We consider 6 crystals of two elements. Their elastic constant C44, minimum optical phonon frequency and c-axis thermal expansion coefficient at 300 K were computed in VASP at the PBEsol level and are listed below.

\begin{tabular}{lrrrr}
\hline
crystal & structure & C44 (GPa) & min. optical phonon at Γ (cm⁻¹) & c-axis thermal expansion coefficient at 300 K (×10⁻⁶/K) \\
\hline
YGa2 & P6/mmm & 62.94 & 44 & 16 \\
TiGa3 & I4/mmm & 80.98 & 113 & 12 \\
ScCu2 & I4/mmm & 55.81 & 164 & 11 \\
Hf2Ge & I4/mcm & 119.05 & 95 & 9 \\
TiSe & WC type & 135.08 & 272 & 8 \\
TaC & WC type & 86.88 & 505 & 7 \\
\hline
\end{tabular}

- On the whole, the c-axis thermal expansion coefficient at 300 K is smaller where the minimum optical phonon frequency is higher. This is a tendency, not a law.
- TiGa3 is an exception. Its minimum optical phonon frequency is higher than that of Hf2Ge (113 cm⁻¹ against 95 cm⁻¹). Yet its c-axis thermal expansion coefficient at 300 K, 12 ×10⁻⁶/K, is larger than that of Hf2Ge, 9 ×10⁻⁶/K.
- The minimum optical phonon frequency reaches its maximum for TaC and its minimum for YGa2. The two values are 505 cm⁻¹ and 44 cm⁻¹.